## Computed gap between filled and empty levels and defect formation energy of selected point defects in crystals that contain zinc

The table below lists the gap between filled and empty levels and defect formation energy of 12 point defects in crystals that contain zinc. All values were calculated with PBE in GPAW.

```json
[
  {"crystal": "ZnHgTeSe", "crystal structure": "R3m", "defect": "Te-on-Se antisite, cell of 28 atoms", "gap between filled and empty levels (eV)": 0.000, "defect formation energy (eV)": 0.1},
  {"crystal": "Li4ZnCd3As4", "crystal structure": "P-43m", "defect": "Li vacancy (4-fold site), cell of 23 atoms", "gap between filled and empty levels (eV)": 0.000, "defect formation energy (eV)": 1.6},
  {"crystal": "Zn5Se2S3", "crystal structure": "Cm", "defect": "Zn vacancy (site 5 of 5), cell of 29 atoms", "gap between filled and empty levels (eV)": 0.000, "defect formation energy (eV)": 3.9},
  {"crystal": "Zn2GeSnO6", "crystal structure": "R3", "defect": "Ge vacancy, cell of 39 atoms", "gap between filled and empty levels (eV)": 0.000, "defect formation energy (eV)": 10.0},
  {"crystal": "MgZnCdO3", "crystal structure": "P-3m1", "defect": "Cd-on-Mg antisite, cell of 48 atoms", "gap between filled and empty levels (eV)": 0.407, "defect formation energy (eV)": 3.7},
  {"crystal": "MgZnGeO4", "crystal structure": "I2_12_12_1", "defect": "Ge vacancy, cell of 27 atoms", "gap between filled and empty levels (eV)": 0.464, "defect formation energy (eV)": 11.0},
  {"crystal": "KZnP", "crystal structure": "P6_3/mmc", "defect": "Zn interstitial, −1% biaxial strain in the (0001) plane, cell of 25 atoms", "gap between filled and empty levels (eV)": 0.551, "defect formation energy (eV)": 2.3},
  {"crystal": "ZnGa2Te4", "crystal structure": "I-4", "defect": "Te-on-Zn antisite, cell of 35 atoms", "gap between filled and empty levels (eV)": 0.589, "defect formation energy (eV)": 2.3},
  {"crystal": "MgZn3O4", "crystal structure": "R3m", "defect": "Zn-on-Mg antisite, cell of 32 atoms", "gap between filled and empty levels (eV)": 0.958, "defect formation energy (eV)": 2.3},
  {"crystal": "MgZn2O3", "crystal structure": "P3m1", "defect": "Mg-on-Zn antisite (site 1 of 2), +0.75% biaxial strain in the (0001) plane, cell of 24 atoms", "gap between filled and empty levels (eV)": 1.426, "defect formation energy (eV)": -2.4},
  {"crystal": "MgZnO2", "crystal structure": "P3m1", "defect": "O vacancy (site 8 of 8), cell of 47 atoms", "gap between filled and empty levels (eV)": 1.503, "defect formation energy (eV)": 3.7},
  {"crystal": "ZnGa4HgS8", "crystal structure": "C2", "defect": "S vacancy (site 1 of 4), cell of 27 atoms", "gap between filled and empty levels (eV)": 1.787, "defect formation energy (eV)": 2.5}
]
```

For these crystals, the defect formation energy and the gap between filled and empty levels appear to vary independently of each other. Each defect is neutral, and its energy is computed for atoms exchanged with the pure elements.